The lattice parameter b and volume per atom given below for 8 crystals of space group P222_1 that contain sulfur come from calculations with MACE-MPA-0 in MACE.

| crystal | b (Å) | volume per atom (Å³) |
|---|---|---|
| GeSnS4 | 9.695 | 27.300 |
| ScInAu2S4 | 12.436 | 25.462 |
| ScInAg2S4 | 11.330 | 25.042 |
| VCrS4 | 9.585 | 24.048 |
| MgZnCd2S4 | 11.428 | 23.788 |
| Li2ScInS4 | 11.430 | 23.503 |
| Sc2CuAgS4 | 11.730 | 22.960 |
| ScInCu2S4 | 11.295 | 21.675 |

Across the table, the lattice parameter b ranges from 9.585 Å for VCrS4 to 12.436 Å for ScInAu2S4. Sorting the crystals by lattice parameter b gives no clear ordering of the volume per atom. Replacing one element by its heavier group neighbours raises the lattice parameter b at each step: ScInCu2S4 11.295 Å, ScInAg2S4 11.330 Å, ScInAu2S4 12.436 Å.

These calculations do not establish that all the crystals can be made, and some of them exist only on paper.